Calculations with PBEsol in VASP provide the formation energy, mean nearest-neighbour distance and density of the 9 crystals of space group P3m1 compiled below. The column for mean atomic mass is derived from the formula and does not depend on the calculations.

| crystal | formation energy (eV/atom) | mean atomic mass (u) | mean nearest-neighbour distance (Å) | density (g/cm³) |
|---|---|---|---|---|
| In3Bi2Sb | 0.02 | 147.36 | 2.867 | 6.645 |
| AuAsTe2 | 0.13 | 131.77 | 2.661 | 7.165 |
| BaSrHgP2 | -0.73 | 97.50 | 2.868 | 5.726 |
| Ta3Si3Ge5C | 0.40 | 83.52 | 2.319 | 7.083 |
| Al3Ni2Cu3Pd4 | -0.44 | 67.89 | 2.472 | 8.749 |
| MnCr2Co | 0.16 | 54.47 | 2.426 | 8.461 |
| CoPdRuSi6 | -0.41 | 48.33 | 2.345 | 5.616 |
| Ga6AsN5 | -0.39 | 46.94 | 1.988 | 6.068 |
| TaNbSi3C5 | -0.03 | 41.82 | 1.947 | 5.907 |

A larger mean nearest-neighbour distance generally goes with a higher mean atomic mass in this set. MnCr2Co and Ta3Si3Ge5C run counter to this trend. The mean nearest-neighbour distance is 2.426 Å for MnCr2Co and 2.319 Å for Ta3Si3Ge5C, whereas the mean atomic mass is 54.47 u and 83.52 u, so that the mean atomic mass of MnCr2Co is lower despite its larger mean nearest-neighbour distance. In3Bi2Sb and BaSrHgP2 have nearly the same mean nearest-neighbour distance (2.867 Å and 2.868 Å), but their mean atomic mass differs clearly: 147.36 u against 97.50 u. BaSrHgP2 has the largest mean nearest-neighbour distance in the table (2.868 Å), and TaNbSi3C5 the smallest mean nearest-neighbour distance (1.947 Å).